# Table of minimum direct gap and ionisation energy for films that contain silicon

The following table contains calculated values: the minimum direct gap and ionisation energy of 10 films that contain silicon, obtained with LDA in SIESTA. The crystal structures had been relaxed with PBEsol before these calculations.

| crystal | crystal structure | film | minimum direct gap (eV) | ionisation energy (eV) |
|---|---|---|---|---|
| CsKSiF6(110) | F-43m | 9.1 Å | 6.834 | 8.129 |
| Y2Si2O7(110) | C2/m | 5.4 Å | 3.719 | 6.314 |
| Si2CN4(100) | Aea2 | 5.5 Å | 3.530 | 6.666 |
| In2Si2O7(110) | C2/m | 15.6 Å | 2.303 | 7.524 |
| Si3N4(0001) | P6_3/m | 7.3 Å | 1.825 | 5.961 |
| SiGe3(10-10) | P6_3mc | 3.4 Å, H-capped | 1.805 | 4.942 |
| MgSiP2(010) | Pna2_1 | 8.1 Å | 1.620 | 5.592 |
| SiSn(010) | Amm2 | 12.7 Å, H-capped | 0.873 | 4.519 |
| Mg3BeSi2(111) | – | 15 Å, Be at the surface | 0.872 | 4.898 |
| Si5Sn(010) | Imm2 | 17.8 Å, H-capped | 0.438 | 4.384 |

Of the crystals listed, CsKSiF6(110) has the largest minimum direct gap, 6.834 eV, and Si5Sn(010) the smallest, 0.438 eV. A tendency can be seen in the table: a larger minimum direct gap mostly comes with a higher ionisation energy. An exception is Y2Si2O7(110). Its minimum direct gap of 3.719 eV exceeds the 2.303 eV of In2Si2O7(110), but its ionisation energy, 6.314 eV, is lower than that of In2Si2O7(110), 7.524 eV.